The table below lists the maximum atomic spin moment and maximum gap near the Fermi level of 14 point defects in crystals that contain oxygen, calculated with GAM in VASP. Before these calculations were made, the crystal structures had been relaxed with a different method, r2SCAN.

| crystal | crystal structure | defect | max. spin moment of an atom (μB) | max. gap near the Fermi level (eV) |
|---|---|---|---|---|
| Bi2SeO2 | I4/mmm | 3.85% Ru | 3.412 | 0.259 |
| MnNiHO3 | Cmc2_1 | Ni vacancy, cell of 23 atoms | 3.663 | 0.307 |
| TiVO3 | R3c | O vacancy, cell of 39 atoms | 2.286 | 0.355 |
| Ta2NiO6 | P4_2/mnm | Al-doped, cell of 36 atoms | 1.403 | 0.586 |
| Ga4CdO7 | C2/c | Ni-doped, cell of 24 atoms | 1.799 | 0.592 |
| GeO2 | Pbcn | Co-doped, cell of 24 atoms | 3.031 | 1.281 |
| WSnO5 | C2 | In-doped, cell of 28 atoms | 0.691 | 2.063 |
| CaAl2O4 | P2_1/m | 3.12% P | 0.328 | 2.376 |
| Sc3Al3WO12 | R3 | O interstitial, cell of 39 atoms | 0.748 | 2.477 |
| In2Si2O7 | C2/m | Hg-doped, cell of 33 atoms | 0.141 | 2.572 |
| BaAl2O4 | P6_322 | Cd-doped, cell of 42 atoms | 0.158 | 3.441 |
| CaWO4 | I4_1/a | Sc-doped, cell of 48 atoms | 0.303 | 3.634 |
| YTaO4 | P2/c | Sn-doped, cell of 24 atoms | 0.246 | 4.069 |
| SiO2 | C2/c | Yb-doped, cell of 36 atoms | 0.732 | 4.859 |

Of the crystals in the table, the Ni vacancy in MnNiHO3 has the largest maximum atomic spin moment, 3.663 μB, and Hg-doped In2Si2O7 the smallest, 0.141 μB. We can see a general tendency here: where the maximum gap near the Fermi level is larger, the maximum atomic spin moment is mostly smaller. Looking closely, Yb-doped SiO2 and Hg-doped In2Si2O7 do not fit the pattern. The maximum gap near the Fermi level is 4.859 eV for Yb-doped SiO2 and 2.572 eV for Hg-doped In2Si2O7, while the maximum atomic spin moment is 0.732 μB for Yb-doped SiO2 and 0.141 μB for Hg-doped In2Si2O7, so the maximum atomic spin moment of Yb-doped SiO2 is larger. The crystals Co-doped GeO2 and Al-doped Ta2NiO6 also go against the tendency. With 1.281 eV against 0.586 eV, Co-doped GeO2 has the larger maximum gap near the Fermi level of the two, but its maximum atomic spin moment (3.031 μB) is larger than the 1.403 μB of Al-doped Ta2NiO6. Among the crystals, 3 contain aluminium. Their maximum atomic spin moment averages 0.411 μB, and that of the others averages 1.610 μB.